We consider here 9 crystals that contain sulfur, whose band gaps were computed with G0W0@PBEsol in VASP 6.6.1 and are listed in the table that follows. The crystal structures had previously been relaxed with r2SCAN+rVV10. It should be borne in mind that the mean atomic mass follows from the formula rather than from the calculations.

```
crystal     structure  mean atomic mass (u)  band gap (eV)
HfPt2SnS8        P2/m                    79           1.67
WS2               R3m                    83           1.56
W2MoS6           P3m1                    73           1.46
WMo3S8           Pmm2                    61           1.33
Ge4Se3S            Pm                    70           1.26
GeSnSeS        P2_1/m                    76           1.09
Ge3PbS4            Pm                    69           1.01
Sn4Se3S            Pm                    93           0.84
Ge2Sn2Se3S         Pm                    81           0.76
```

The extremes of band gap are found in HfPt2SnS8 (1.67 eV) and Ge2Sn2Se3S (0.76 eV). As far as these crystals are concerned, the band gap and the mean atomic mass seem to vary independently.